Calculated density, elastic constant C13 and elastic constant C12 of crystals of space group R3m

Listed below are the density, elastic constant C13 and elastic constant C12 of 9 crystals of space group R3m, each of them calculated at the PET-OMat-S level with UPET.

| crystal | density (g/cm³) | C13 (GPa) | C12 (GPa) |
|---|---|---|---|
| In4BSb2P3 | 4.95 | 35.71 | 180.16 |
| FeCo3Ni | 8.80 | 81.14 | 124.26 |
| CoNiPdPtSi8 | 6.09 | 119.34 | 115.76 |
| Co2NiPtSi8 | 5.99 | 112.91 | 108.75 |
| In3Au2Sb | 9.36 | 43.93 | 53.98 |
| CrNiTe2 | 5.85 | 47.29 | 53.57 |
| Ga4InP5 | 4.15 | 34.53 | 41.46 |
| Cd5Te2S3 | 5.05 | 30.43 | 35.28 |
| Ga4InAs5 | 5.11 | 27.99 | 32.99 |

Of all the crystals listed, In4BSb2P3 shows the highest elastic constant C12 (180.16 GPa), while the lowest elastic constant C12 belongs to Ga4InAs5 (32.99 GPa). In most cases, a crystal whose elastic constant C13 is higher than that of another also has the higher elastic constant C12 of the two, though some pairs depart from this pattern. The comparison between Co2NiPtSi8 and In4BSb2P3 does not fit this picture. The elastic constant C13 of Co2NiPtSi8 is 112.91 GPa, higher than the 35.71 GPa of In4BSb2P3, but the elastic constant C12 of Co2NiPtSi8 is lower, at 108.75 GPa compared with 180.16 GPa. The 3 crystals that contain cobalt have a mean elastic constant C12 of 116.26 GPa, while the remaining ones have a mean of 66.24 GPa.